**Calculated distance to the site's neighbours and change in volume per atom of point defects in crystals that contain silicon**

This table covers 8 point defects in crystals that contain silicon. Their distance to the site's neighbours and change in volume per atom were calculated with r2SCAN using VASP.

```
crystal,crystal structure,defect,mean distance to neighbours (Å),change in volume (%)
TiSi2GeO8,Pm,"Al-doped, cell of 48 atoms",1.88,-0.2
NbMoSiC,P3m1,11.1% B,2.28,0.5
PtSi,Pnma,25% Ga,2.64,1.0
AlCo2Si2,P-3m1,"Cu-doped, cell of 30 atoms",2.51,1.0
ScNbSi,Fmmm,12.5% Al,2.75,1.1
Mg2Si,antifluorite,"Sb-doped, cell of 48 atoms",2.90,1.1
SnSiO4,Cmmm,"Sb-doped, cell of 24 atoms",2.08,1.7
SiGe2C,R3m,14.3% S,2.20,5.1
```

In this set the distance to the site's neighbours is largest for Sb-doped Mg2Si (2.90 Å) and smallest for Al-doped TiSi2GeO8 (1.88 Å). No clear relation between change in volume per atom and distance to the site's neighbours appears in this table.